Crystals that contain lead: formation energy, bulk modulus, maximum zone-centre phonon frequency without LO shift and minimum direct gap

For 14 crystals that contain lead I calculated the formation energy, bulk modulus, maximum zone-centre phonon frequency without LO shift and minimum direct gap with LDA, running the calculations in SIESTA 5.4.2. The table lists the results.

```
crystal    structure  formation energy (eV/atom)  bulk modulus (GPa)  max. phonon at Γ, no LO shift (cm⁻¹)  minimum direct gap (eV)
GePbC2         P-6m2                      1.7501               72.79                                 812.3                     0.79
ScTaPb2O6     P4/mmm                     -2.7752              189.64                                 790.5                     1.81
Ba2TiPbO6      Fm-3m                     -2.8799              160.30                                 757.2                     1.49
GePbC2         P-4m2                      1.1029              131.82                                 641.6                     0.74
ZrPbN2          R-3m                     -1.1208              171.93                                 559.5                     1.18
SnPbO2          P4mm                     -1.4422               43.39                                 452.7                     1.57
Pb3SeS2        P-3m1                     -0.6690               62.39                                 234.8                     0.22
MgPbSe2         R-3m                     -0.9320               63.13                                 232.9                     0.92
MgPbTeSe         R3m                     -0.7596               56.06                                 212.2                     0.98
CaPbSe2         R-3m                     -1.3773               58.18                                 207.0                     1.38
Pb3TeSeS        P3m1                     -0.5698               59.15                                 200.5                     0.38
Pb8Se7S         Pmmm                     -0.6073               61.43                                 186.1                     0.19
CdPbSe2         R-3m                     -0.5380               69.22                                 160.5                     0.69
Cs2CdPbI6      Fm-3m                     -1.4017               25.30                                 143.5                     1.51
```

On the whole, a higher bulk modulus goes with a higher maximum zone-centre phonon frequency without LO shift in this table. Against this tendency, the maximum zone-centre phonon frequency without LO shift of CdPbSe2 (160.5 cm⁻¹) is lower than that of SnPbO2 (452.7 cm⁻¹), although CdPbSe2 has a higher bulk modulus (69.22 GPa against 43.39 GPa).

The maximum zone-centre phonon frequency without LO shift is highest for GePbC2 (P-6m2), at 812.3 cm⁻¹, and lowest for Cs2CdPbI6, at 143.5 cm⁻¹. Averaged over the 7 crystals that contain selenium, the maximum zone-centre phonon frequency without LO shift is 204.9 cm⁻¹. For the rest it is 593.9 cm⁻¹.